## Computed density and volume per atom for crystals that contain calcium

The table below lists the density and volume per atom of 15 crystals that contain calcium, as calculated with PBE in the unnamed plane-wave code. The mean atomic mass is included for reference. It is determined by the formula, not by the calculations.

```
crystal             mean atomic mass (u)  density (g/cm³)  volume per atom (Å³)
Ca2Sb3 (R-3c)                         89            4.209                  35.1
Ca2Se (P-6m2)                         53            2.628                  33.5
Ca3O (P4/mmm)                         34            2.026                  27.9
Ca2SiN2 (P6/mmm)                      27            1.648                  27.5
CaNb2 (P4_2/nmc)                      75            4.797                  26.1
CaGe4N (P-43m)                        57            3.804                  25.1
CaTa2 (P6_3/mmc)                     134            9.451                  23.5
CaCd3N (Pm-3m)                        78            5.848                  22.2
CaSi2N2 (Cmmm)                        25            1.947                  21.2
Ca2YFeC6N6 (Fm-3m)                    24            1.972                  20.1
CaOs (R-3m)                          115           10.164                  18.8
CaB6 (R-3m)                           15            1.737                  14.3
CaB2 (R3m)                            21            2.607                  13.1
CaB3 (P6_3/mmc)                       18            2.659                  11.3
CaB3 (Fm-3m)                          18            2.750                  10.9
```

In general, crystals with a higher density also have a higher mean atomic mass, although the relation is not strict. The tendency is not followed by CaB3 (P6_3/mmc) and Ca2SiN2. Here CaB3 (P6_3/mmc) has the higher density, 2.659 g/cm³ compared with 1.648 g/cm³, while its mean atomic mass of 18 u is lower than the value of 27 u for Ca2SiN2. Although the atoms of Ca2SiN2 are heavier, its density is lower than that of CaB3 (P6_3/mmc). This follows from the larger volume per atom: 27.5 Å³ for Ca2SiN2 and 11.3 Å³ for CaB3 (P6_3/mmc). The density ranges from 1.648 g/cm³ for Ca2SiN2 to 10.164 g/cm³ for CaOs.